## Comparing volume per atom and minimum optical phonon frequency across crystals of two elements

We used GPAW 26.7.0 with PBEsol to calculate the volume per atom and minimum optical phonon frequency of 9 crystals of two elements. The table shows what came out.

| crystal | structure | volume per atom (Å³) | min. optical phonon at Γ (cm⁻¹) |
|---|---|---|---|
| Na3As | P6_3/mmc | 24.7 | 60 |
| Si2Sn | Imm2 | 24.4 | 67 |
| SiGe3 | P6_3mc | 22.1 | 49 |
| HfHg2 | cubic Laves | 20.9 | -61 |
| SrPd2 | cubic Laves | 19.7 | 83 |
| ZnP2 | Pna2_1 | 19.4 | 84 |
| ZrAu2 | I4/mmm | 18.3 | 108 |
| TaAl | P4/mmm | 16.4 | 218 |
| B6P | R-3m | 8.7 | 323 |

Most of the time, the crystals whose minimum optical phonon frequency is higher are the ones whose volume per atom is smaller. Na3As and HfHg2 depart from this pattern. The minimum optical phonon frequency is higher for Na3As (60 cm⁻¹) than for HfHg2 (-61 cm⁻¹), yet the volume per atom of Na3As, at 24.7 Å³, is larger than the 20.9 Å³ found for HfHg2. Of all the crystals in the table, Na3As has the largest volume per atom (24.7 Å³) and B6P the smallest (8.7 Å³). Negative entries in this phonon table are imaginary frequencies written with a minus sign. They show that the structure isn't stable as it is.